**Calculated substitution energy, change in volume per atom and distance to the site's neighbours for tin-doped crystals**

This table holds the substitution energy, change in volume per atom and distance to the site's neighbours of 10 tin-doped crystals, calculated with PET-OMAD-S in UPET.

```
crystal	crystal structure	defect	substitution energy (eV)	change in volume (%)	mean distance to neighbours (Å)
La3Al11	Immm	Sn-doped, cell of 28 atoms	-0.3	1.35	3.12
ZrSi2	Cmcm	Sn-doped, +1.2% biaxial strain in the (001) plane, cell of 30 atoms	0.5	0.91	2.82
NbAlRu2	Heusler	Sn-doped, cell of 32 atoms	1.3	1.21	2.70
Al3Rh2Ir	Cmmm	Sn-doped, cell of 24 atoms	2.1	2.36	2.64
Al3GaBiAs3	R3m	Sn-doped, cell of 32 atoms	0.8	1.63	2.64
ScTaPb2O6	Pmm2	Sn-doped, cell of 40 atoms	0.1	0.01	2.55
MoC	NiAs type	Sn-doped, cell of 36 atoms	4.3	1.53	2.29
ZrHf2TiN4	P2/m	Sn-doped, cell of 32 atoms	6.1	2.62	2.26
Ga6P5N	Cm	Sn-doped, cell of 36 atoms	0.6	1.49	2.22
InAgO2	R-3m	Sn-doped, cell of 28 atoms	-0.1	0.09	2.10
```

I get the highest substitution energy for Sn-doped ZrHf2TiN4, at 6.1 eV, and the lowest substitution energy for Sn-doped La3Al11, at -0.3 eV. As a rule in this table, a higher substitution energy goes together with a larger change in volume per atom. An exception is Sn-doped ZrSi2: its substitution energy is higher than that of Sn-doped La3Al11 (0.5 eV against -0.3 eV), yet its change in volume per atom is smaller (0.91 % against 1.35 %). Neutral defects only. The pure elements are the reservoir for the atoms exchanged.